CP2K calculations with rev-vdW-DF2 gave the density of states near the Fermi level and work function of the 9 sheets that contain tantalum in the table. Relaxation of the structures had been done earlier, with PBE+D3(BJ).

```
crystal            form  DOS within 0.2 eV of the Fermi level (states/eV per atom)  work function (eV)
TaMoS4     single layer                                                       0.46               6.159
TaS2       single layer                                                       0.75               6.096
TaWSeS3        2 layers                                                       0.48               5.985
TaNbPdS6       2 layers                                                       0.16               5.739
Ta2PdS6    single layer                                                       0.15               5.685
TaSe2          3 layers                                                       0.78               5.582
ZrHfTaSe6  single layer                                                       0.40               5.093
Ta2NiSe5       2 layers                                                       0.21               5.081
TaSeS          5 layers                                                       0.48               5.052
```

The work function is largest for TaMoS4 (6.159 eV) and smallest for TaSeS (5.052 eV). A plot of work function against density of states near the Fermi level for these crystals would show scatter rather than a trend. Mean work function: 5.359 eV for the 5 crystals that contain selenium, 5.920 eV for the remaining ones.